Calculated outward shift of the neighbours, defect formation energy and maximum shift of a host atom of point defects in crystals that contain platinum

The table covers 6 point defects in crystals that contain platinum. Each row gives the outward shift of the neighbours, defect formation energy and maximum shift of a host atom as calculated with PET-MAD-S 1.6 in UPET.

| crystal | crystal structure | defect | mean outward shift of neighbours (Å) | defect formation energy (eV) | max. shift of a host atom (Å) |
|---|---|---|---|---|---|
| LiIn2Pt | Heusler | Pt-on-In antisite, cell of 32 atoms | -0.1 | 0.2 | 0.18 |
| Au3Pt5 | I4/mmm | Pt-on-Au antisite (next to 4 Au and 8 Pt), cell of 32 atoms | 0.0 | -0.2 | 0.03 |
| PdPt3Si2 | Amm2 | Pd vacancy (site 1 of 2), cell of 35 atoms | 0.0 | 0.8 | 0.16 |
| Pt3IrSi4 | Pm | Si vacancy (site 4 of 4), cell of 31 atoms | 0.0 | 1.6 | 0.20 |
| PdPt2IrSi4 | Pm | Si vacancy (site 3 of 4), +2% biaxial strain in the (001) plane, cell of 31 atoms | 0.0 | 1.9 | 0.21 |
| PtIrSiGe | Pmc2_1 | Ir-on-Si antisite, cell of 32 atoms | 0.1 | 2.8 | 0.24 |

The maximum shift of a host atom ranges from 0.03 Å for the Pt-on-Au antisite in Au3Pt5 up to 0.24 Å for the Ir-on-Si antisite in PtIrSiGe. There is a tendency for the maximum shift of a host atom to be larger where the defect formation energy is higher. The trend breaks for the Pd vacancy in PdPt3Si2 and the Pt-on-In antisite in LiIn2Pt. Although the Pd vacancy in PdPt3Si2 has the higher defect formation energy of the two (0.8 eV and 0.2 eV), its maximum shift of a host atom is smaller, at 0.16 Å against 0.18 Å. Averaged over the 3 entries that contain iridium, the maximum shift of a host atom is 0.22 Å. The remaining crystals average 0.12 Å.